For 8 crystals that contain silicon, the Young's modulus and elastic constant C33 were calculated with PET-OMat-S using UPET. The results are tabulated below.

| crystal | Young's modulus (GPa) | C33 (GPa) |
|---|---|---|
| Cd2SiSnP4 (I-4) | 83.97 | 87.75 |
| Si2Ge (I4_1/amd) | 134.29 | 130.80 |
| Ni2AuPtSi2 (P3m1) | 116.07 | 148.81 |
| VWSi (P-62m) | 247.16 | 312.81 |
| CdCoIrSi (P4mm) | 191.15 | 223.71 |
| ScCdSi (P-6m2) | 64.59 | 90.19 |
| YCd2Si2 (P-3m1) | 77.59 | 101.11 |
| PdIrSi (P-62m) | 136.68 | 242.39 |

The Young's modulus mostly rose with the elastic constant C33 across the table. Ni2AuPtSi2 and Si2Ge went against this tendency. Ni2AuPtSi2 had the higher elastic constant C33 (148.81 GPa against 130.80 GPa), yet its Young's modulus (116.07 GPa) was lower than that of Si2Ge (134.29 GPa). The highest Young's modulus in the table belonged to VWSi (247.16 GPa), the lowest to ScCdSi (64.59 GPa).